Results for sheets that contain sulfur: mean nearest-neighbour distance, effective electron mass and effective hole mass

Listed in the table are the mean nearest-neighbour distance, effective electron mass and effective hole mass of 9 sheets that contain sulfur, computed with MS2 using the GPAW 26.7.0 code.

```
crystal     mean nearest-neighbour distance (Å)  electron mass (mₑ)  hole mass (mₑ)
PbS                                        2.66                0.16             0.2
ZrSeS                                      2.61                0.47             0.2
HfSeS                                      2.58                0.39             0.2
SnS2                                       2.57                0.39             0.5
ZrS2                                       2.57                0.54             0.3
TiSn2Se3S3                                 2.53                0.40             0.2
GeSn2Se3S3                                 2.51                0.33             0.5
GeSeS                                      2.46                0.27             0.5
GeS                                        2.40                0.35             0.7
```

The effective hole mass runs against the mean nearest-neighbour distance here. In most pairs of crystals, the one with the larger mean nearest-neighbour distance has the smaller effective hole mass. Look at SnS2 and TiSn2Se3S3 to see that the rule is not strict: SnS2 has a larger mean nearest-neighbour distance (2.57 Å against 2.53 Å), but a larger effective hole mass (0.5 mₑ against 0.2 mₑ).